The table below lists the elastic constant C44 and volume per atom of 8 crystals of four elements, which we calculate with r2SCAN in the unnamed plane-wave code.

```json
[
  {"crystal": "TiNbCN", "structure": "P3m1", "C44 (GPa)": 133, "volume per atom (Å³)": 10.7},
  {"crystal": "ZnCu2GeS4", "structure": "I-42m", "C44 (GPa)": 51, "volume per atom (Å³)": 18.5},
  {"crystal": "Ba2AgSbO6", "structure": "I4/m", "C44 (GPa)": 26, "volume per atom (Å³)": 14.6},
  {"crystal": "Sc2Al4FeGe2", "structure": "I4/mmm", "C44 (GPa)": 56, "volume per atom (Å³)": 16.9},
  {"crystal": "Al2InAs2P", "structure": "P3m1", "C44 (GPa)": 36, "volume per atom (Å³)": 23.8},
  {"crystal": "HfTaNb2C4", "structure": "I-4m2", "C44 (GPa)": 192, "volume per atom (Å³)": 11.5},
  {"crystal": "LaZnSbO", "structure": "P4/nmm", "C44 (GPa)": 3, "volume per atom (Å³)": 21.5},
  {"crystal": "HfAl2W3C2", "structure": "P3m1", "C44 (GPa)": 156, "volume per atom (Å³)": 13.9}
]
```

For volume per atom, the values run between 10.7 Å³ for TiNbCN and 23.8 Å³ for Al2InAs2P. Most crystals that have a larger volume per atom show a lower elastic constant C44. Compare ZnCu2GeS4 with Ba2AgSbO6: ZnCu2GeS4 has the larger volume per atom, 18.5 Å³ against 14.6 Å³, while its elastic constant C44 of 51 GPa is higher than the 26 GPa of Ba2AgSbO6. For the 3 crystals that contain carbon, the mean volume per atom is 12.0 Å³. For all others it is 19.1 Å³.